**Results for point defects in crystals that contain rhodium: change in volume per atom, distance to the site's neighbours and substitution energy**

Below: change in volume per atom, distance to the site's neighbours and substitution energy for 9 point defects in crystals that contain rhodium, as calculated with PET-OMAD-S in UPET 0.3.1.

| crystal | crystal structure | defect | change in volume (%) | mean distance to neighbours (Å) | substitution energy (eV) |
|---|---|---|---|---|---|
| Rh3IrO8 | C2/m | Al-doped, cell of 24 atoms | -1.48 | 1.9083 | -4.92 |
| CuRh2Se4 | spinel | Ti-doped, cell of 28 atoms | -0.16 | 2.5427 | -2.36 |
| CaRh2 | cubic Laves | Mg-doped, cell of 24 atoms | -1.08 | 3.0699 | 0.56 |
| LiRh2Si2 | P4/mbm | In-doped, cell of 30 atoms | 2.51 | 2.7000 | 1.33 |
| Rh | fcc | Au-doped, cell of 27 atoms | 0.94 | 2.7158 | 0.59 |
| NbRh | P4/mmm | Mo-doped, cell of 32 atoms | -0.39 | 2.7496 | 0.35 |
| Ca3Rh4Sn13 | Pm-3n | Pb-doped, cell of 40 atoms | 0.14 | 3.3389 | 0.05 |
| InRh | CsCl type | Ga-doped, cell of 32 atoms | -1.02 | 2.6776 | -0.29 |
| AlRh3 | P6_3/mmc | Ga-doped, cell of 24 atoms | 0.15 | 2.6723 | 0.70 |

A larger change in volume per atom tended to go with a higher substitution energy in this table. Against this tendency, the substitution energy of Ti-doped CuRh2Se4 (-2.36 eV) was lower than that of Mg-doped CaRh2 (0.56 eV), even though Ti-doped CuRh2Se4 had the larger change in volume per atom (-0.16 % against -1.08 %). At the top of the range for substitution energy stood In-doped LiRh2Si2 with 1.33 eV, and at the bottom stood Al-doped Rh3IrO8 with -4.92 eV.

Neutral defects only. Energies are for atoms exchanged with the pure elements.